Lattice parameter c, minimum direct gap and density of crystals of space group P3m1 that contain selenium

For 6 crystals of space group P3m1 that contain selenium, lattice parameter c, minimum direct gap and density were calculated with RPBE, using VASP. The table gives the results. With RPBE, densities usually come out slightly low, since volumes come out slightly larger than measured.

```
crystal  c (Å)  minimum direct gap (eV)  density (g/cm³)
Zn2SeS   6.564                      1.4              4.4
Pb2TeSe  6.764                      1.4              6.0
Zn2TeSe  7.007                      0.5              5.1
MgHgSe2  7.135                      0.3              5.3
Cd2TeSe  7.531                      0.3              5.2
HgPbSe2  8.446                      0.5              6.3
```

Of all entries, HgPbSe2 shows the largest lattice parameter c (8.446 Å) and Zn2SeS the smallest (6.564 Å). Crystals with a larger minimum direct gap mostly have a smaller lattice parameter c. HgPbSe2 and MgHgSe2 go against this. HgPbSe2 has the larger minimum direct gap (0.5 eV against 0.3 eV), yet its lattice parameter c is larger: 8.446 Å against 7.135 Å.